Values of outward shift of the neighbours, density of states near the Fermi level and maximum shift of a host atom in point defects in crystals that contain lithium

Calculations with PBEsol in Quantum ESPRESSO 7.5 supplied the outward shift of the neighbours, density of states near the Fermi level and maximum shift of a host atom of the 13 point defects in crystals that contain lithium shown in the table.

| crystal | crystal structure | defect | mean outward shift of neighbours (Å) | DOS within 0.4 eV of the Fermi level (states/eV per atom) | max. shift of a host atom (Å) |
|---|---|---|---|---|---|
| LiIn2Pt | Heusler | In vacancy, cell of 31 atoms | -0.49 | 0.288 | 1.03 |
| CaLi4MgSi2 | R3m | Li vacancy (next to 4 Li, 3 Mg and 3 Si), cell of 31 atoms | -0.28 | 0.215 | 0.98 |
| LiAl2Pt | Heusler | Al vacancy, cell of 31 atoms | -0.24 | 0.280 | 0.56 |
| Li2AuGe | F-43m | Au vacancy, cell of 31 atoms | -0.12 | 0.272 | 0.23 |
| LiAl | R-3m | Li vacancy, +2% biaxial strain in the (111) plane, cell of 31 atoms | -0.13 | 0.147 | 0.23 |
| LiInO | P4/mmm | O vacancy, cell of 23 atoms | 0.16 | 0.175 | 0.20 |
| Li3Au | Fm-3m | Li vacancy (next to 8 Li), cell of 31 atoms | -0.20 | 0.322 | 0.20 |
| LiMgSb | half-Heusler | Sb vacancy, cell of 23 atoms | -0.12 | 0.174 | 0.16 |
| LiHf2InRh4 | R-3m | Rh vacancy (next to 4 Hf, 1 In, 3 Li and 6 Rh), cell of 31 atoms | -0.01 | 0.390 | 0.13 |
| LiSc2Co | Heusler | Sc-on-Li antisite, cell of 32 atoms | 0.09 | 0.699 | 0.09 |
| LiTi2O4 | spinel | Li vacancy, cell of 27 atoms | 0.05 | 0.287 | 0.05 |
| LiPd7 | Fm-3m | Pd vacancy (next to 12 Pd), cell of 31 atoms | -0.05 | 1.110 | 0.05 |
| Ba2LiOsO6 | Fm-3m | Li vacancy, cell of 39 atoms | 0.04 | 0.457 | 0.04 |

A larger maximum shift of a host atom tends to go with a smaller outward shift of the neighbours, although not in every case. Take the O vacancy in LiInO and the Pd vacancy in LiPd7. The maximum shift of a host atom of the O vacancy in LiInO is larger, 0.20 Å against 0.05 Å, but its outward shift of the neighbours, 0.16 Å, is larger than that of the Pd vacancy in LiPd7, -0.05 Å. The maximum shift of a host atom ranges from 0.04 Å for the Li vacancy in Ba2LiOsO6 to 1.03 Å for the In vacancy in LiIn2Pt.